# Crystals that contain sulfur and their calculated band gap, Poisson's ratio and formation energy

For 9 crystals that contain sulfur, we calculated the band gap, Poisson's ratio and formation energy with HSE06, using the unnamed code, and collect the results in the following table.

| crystal | band gap (eV) | Poisson's ratio | formation energy (eV/atom) |
|---|---|---|---|
| Y2S3 (P-3m1) | 2.664 | 0.397 | -2.238 |
| Mg2Cd2TeS3 (Cm) | 1.837 | 0.344 | -1.055 |
| Cd3PbS4 (Pm-3m) | 0.000 | 0.292 | -0.567 |
| Ga4Cu2P2Se3S (C2) | 1.333 | 0.279 | -0.601 |
| AlAgS2 (P3m1) | 2.842 | 0.317 | -0.834 |
| La4TeSO4 (Cmmm) | 3.274 | 0.330 | -3.196 |
| Mg2Cd2Te3S (Cm) | 1.970 | 0.336 | -0.897 |
| ZnGaCuS3 (Cm) | 1.770 | 0.299 | -0.794 |
| Al3CuP2S2 (P-4m2) | 2.265 | 0.287 | -0.846 |

The Poisson's ratio is highest for Y2S3 (0.397) and lowest for Ga4Cu2P2Se3S (0.279). In most cases, a higher Poisson's ratio goes together with a lower formation energy. The trend does not hold for Mg2Cd2TeS3 and La4TeSO4. Although Mg2Cd2TeS3 has the higher Poisson's ratio of the two (0.344 against 0.330), its formation energy is higher than that of La4TeSO4 (-1.055 eV/atom against -3.196 eV/atom). ZnGaCuS3 and Al3CuP2S2 are likewise an exception, since ZnGaCuS3 has the higher Poisson's ratio, 0.299 compared with 0.287, but a formation energy that is higher: -0.794 eV/atom compared with -0.846 eV/atom. If the table is split into the 3 crystals that contain copper and the others, the mean Poisson's ratio is 0.288 for the first group and 0.336 for the second.